The table below holds the volume per atom and density of states near the Fermi level of 13 crystals that contain silicon, obtained from PBEsol calculations performed in CP2K 2026.2.

```
crystal,volume per atom (Å³),DOS within 0.2 eV of the Fermi level (states/eV per atom)
Os3Si (Fm-3m),13.8,1.3
ZrTiCoSi2 (I-4m2),15.0,0.9
Si2Sn (I4/mmm),19.7,0.5
CoRuSi2 (P4/mmm),11.5,0.5
GaSi (I-4m2),16.7,0.4
CoReSi2 (P2_1),12.3,0.4
ZrMoSi3Ge (Amm2),15.3,0.4
NiMoSi2 (P4/mmm),12.5,0.4
CoNiSi2 (Pmc2_1),11.7,0.3
TiWSi4 (F222),13.6,0.3
ZrHfSi2Ge2 (C2),17.0,0.3
HfTiSi4 (Amm2),15.0,0.2
CaSi2 (R-3m),21.5,0.2
```

Across these crystals, the density of states near the Fermi level does not follow the volume per atom in any evident way. The largest volume per atom belongs to CaSi2 (21.5 Å³), the smallest to CoRuSi2 (11.5 Å³). A mean volume per atom of 12.6 Å³ is found for the 4 crystals that contain cobalt, against 16.1 Å³ for all others.